The mean nearest-neighbour distance and formation energy given here for 20 crystals that contain gallium were obtained by calculation, using SevenNet-0+D3(BJ) as implemented in SevenNet.

```
crystal             mean nearest-neighbour distance (Å)  formation energy (eV/atom)
Ga3InO6 (Pc)                                      1.977                     -1.8208
AlGa2InO6 (R3)                                    1.940                     -2.1352
Sr2TaGaO6 (C2/m)                                  2.103                     -2.8940
Ga3InTe4 (P3m1)                                   2.620                     -0.2961
BaAlGaO4 (P6_3)                                   1.929                     -2.7153
GaInSe2 (R3m)                                     2.567                     -0.5160
Ga3In5Se5S3 (Pm)                                  2.502                     -0.5552
GaInO3 (Cm)                                       1.968                     -1.7299
Ga3AlN4 (Cm)                                      1.921                     -0.8506
Ga2SbAs (Pmm2)                                    2.527                     -0.1840
Lu4NbGaO10 (Cc)                                   1.961                     -3.1816
Ga4TeSe3 (P2/m)                                   2.474                     -0.5089
Al3GaO6 (R-3)                                     1.873                     -2.8333
Ga2O3 (Cmcm)                                      1.965                     -1.7279
YAlGaN3 (I4mm)                                    1.986                     -0.9907
Ga6In2Se5S3 (P3m1)                                2.469                     -0.5867
GaIn3O6 (R32)                                     2.093                     -1.7049
GaTlSeS (P3m1)                                    2.529                     -0.4008
Al2GaB3N6 (Cm)                                    1.661                     -0.9573
Sc2GaN3 (Immm)                                    2.164                     -1.4966
```

Ga2SbAs has the highest formation energy in this set, -0.1840 eV/atom, while Lu4NbGaO10 has the lowest, -3.1816 eV/atom. The formation energy and the mean nearest-neighbour distance tend to go together in this table: a higher formation energy usually comes with a larger mean nearest-neighbour distance. Compare Al2GaB3N6 with Sr2TaGaO6. Although Al2GaB3N6 has the higher formation energy (-0.9573 eV/atom, against -2.8940 eV/atom for Sr2TaGaO6), its mean nearest-neighbour distance of 1.661 Å is smaller than the 2.103 Å of Sr2TaGaO6. The mean formation energy is -2.3048 eV/atom for the 9 crystals that contain oxygen and -0.6675 eV/atom for all the others.